MACE-MPA-0 calculations in MACE 0.3.16 give the mean nearest-neighbour distance and maximum zone-centre phonon frequency without LO shift shown below for 16 crystals that contain tellurium. The column of mean atomic mass needs no calculation, since the formula fixes it.

```
crystal,mean atomic mass (u),mean nearest-neighbour distance (Å),"max. phonon at Γ, no LO shift (cm⁻¹)"
Be4TeS7 (F-43m),32,2.1300,619.47
SnTeO5 (Pnma),47,1.8714,851.58
ZnTe2O5 (Pbcn),50,1.9398,751.37
Ga4TeSeS2 (Fmm2),69,2.5563,337.56
Mg2GaCuTe4 (I-42m),87,2.6861,254.05
Zn3CdTe2Se2 (Pm),90,2.5714,196.33
Mg2Zn2CdTe5 (Imm2),93,2.7607,261.15
TiZnCu2Te4 (Aem2),94,2.6033,245.34
ZnTe (zinc blende),96,2.6869,166.00
TiSnTe (P3m1),98,2.7776,254.84
Mg2ZnPbTe4 (R3m),104,2.8213,248.09
Cd2Hg2TeS3 (P3m1),106,2.6282,255.82
Sr2TaAlTe6 (C2/m),115,2.8821,229.94
Ta4InTe4Se4 (F-43m),128,2.6263,204.39
Pb5TeSeS3 (R3m),134,3.0651,240.37
Hg2TeSe (P3m1),152,2.7630,137.44
```

Crystals whose mean atomic mass is higher tend to have a lower maximum zone-centre phonon frequency without LO shift. This does not hold for Cd2Hg2TeS3 and Zn3CdTe2Se2. Although Cd2Hg2TeS3 has the higher mean atomic mass (106 u against 90 u), its maximum zone-centre phonon frequency without LO shift of 255.82 cm⁻¹ is higher than the 196.33 cm⁻¹ of Zn3CdTe2Se2. With 851.58 cm⁻¹, SnTeO5 tops the table in maximum zone-centre phonon frequency without LO shift. At the bottom is Hg2TeSe, with 137.44 cm⁻¹. Some of these crystals exist only on paper, and calculations of this kind do not show which can be made.